# Calculated ionisation energy, electron affinity and band gap of films that contain aluminium

The table below lists the ionisation energy, electron affinity and band gap of 10 films that contain aluminium, calculated with HSE06@PBE in GPAW 26.7.0. The structures used here come from an earlier relaxation with PBEsol, a different method.

| crystal | crystal structure | film | ionisation energy (eV) | electron affinity (eV) | band gap (eV) |
|---|---|---|---|---|---|
| Y2AlGaN4(010) | Cm | 3.5 Å | 4.506 | 1.8 | 2.686 |
| InAlSb2(11-20) | R3m | 4.5 Å | 5.256 | 3.5 | 1.802 |
| AlGaInAs3(100) | Imm2 | 10.3 Å | 5.307 | 4.0 | 1.264 |
| GaAlAs2(11-20) | R3m | 8.0 Å | 5.521 | 3.9 | 1.666 |
| AlGa2As2P(11-20) | P3m1 | 7.9 Å | 5.624 | 3.9 | 1.742 |
| Al2GaAs3(100) | I-4m2 | 8.0 Å | 5.634 | 3.9 | 1.749 |
| Al4GaP5(100) | Imm2 | 7.7 Å | 6.169 | 4.1 | 2.111 |
| GaAl3N4(010) | Cm | 6.3 Å | 6.768 | 2.9 | 3.834 |
| LiAlO2(001) | P4_12_12 | 4.7 Å | 7.357 | 2.2 | 5.115 |
| LiAlF4(110) | P-43m | 8.8 Å | 11.488 | 2.6 | 8.915 |

The electron affinity ranges from 1.8 eV for Y2AlGaN4(010) up to 4.1 eV for Al4GaP5(100). As a rule, the larger the electron affinity, the smaller the band gap, though not without exceptions. Not every pair follows this. For Al4GaP5(100) and GaAlAs2(11-20) the electron affinity is 4.1 eV and 3.9 eV, and the band gap is 2.111 eV and 1.666 eV, so Al4GaP5(100) has the larger electron affinity but the larger band gap. LiAlF4(110) is another exception: its electron affinity is larger than that of Y2AlGaN4(010) (2.6 eV against 1.8 eV), yet its band gap is larger (8.915 eV against 2.686 eV). Averaged over the 4 crystals that contain arsenic, the electron affinity is 3.9 eV. The remaining crystals average 2.9 eV.